Defect formation energy and maximum shift of a host atom of point defects in crystals that contain aluminium

This table gives defect formation energy and maximum shift of a host atom for 10 point defects in crystals that contain aluminium, all values calculated with MACE-MPA-0+D3(BJ) in MACE.

```
crystal      crystal structure                                                                 defect  defect formation energy (eV)  max. shift of a host atom (Å)
Al8Se7S                     Cm                                      Li interstitial, cell of 33 atoms                        -1.308                          0.084
Al6Se5S                     Cm                                      Se interstitial, cell of 37 atoms                        -0.380                          2.982
Al2GaAs3                 I-4m2                                    Al-on-Ga antisite, cell of 30 atoms                        -0.209                          0.015
AlAs               zinc blende                                    As-on-Al antisite, cell of 32 atoms                         2.561                          0.056
AlGa5As3P3                Pmm2                             As vacancy (site 3 of 3), cell of 23 atoms                         2.677                          0.964
Al2Os                   I4/mmm  Os vacancy, −1.6% biaxial strain in the (001) plane, cell of 26 atoms                         2.866                          0.075
Al7Sb2As2P3                R3m                             As vacancy (site 2 of 2), cell of 55 atoms                         3.228                          0.482
AlGaS3                     R3c                                     S-on-Al antisite, cell of 40 atoms                         4.487                          0.201
Al2O3                     C2/m                             Al vacancy (4-fold site), cell of 29 atoms                         4.627                          0.157
MgAlInO4                  Imma                                           In vacancy, cell of 27 atoms                         8.050                          0.070
```

The maximum shift of a host atom ranges from 0.015 Å for the Al-on-Ga antisite in Al2GaAs3 to 2.982 Å for the Se interstitial in Al6Se5S. No consistent connection between maximum shift of a host atom and defect formation energy appears in the table. The maximum shift of a host atom averages 1.089 Å among the 3 crystals that contain sulfur and 0.260 Å among the rest.

The defects are neutral, and their energies refer to atoms exchanged with the pure elements.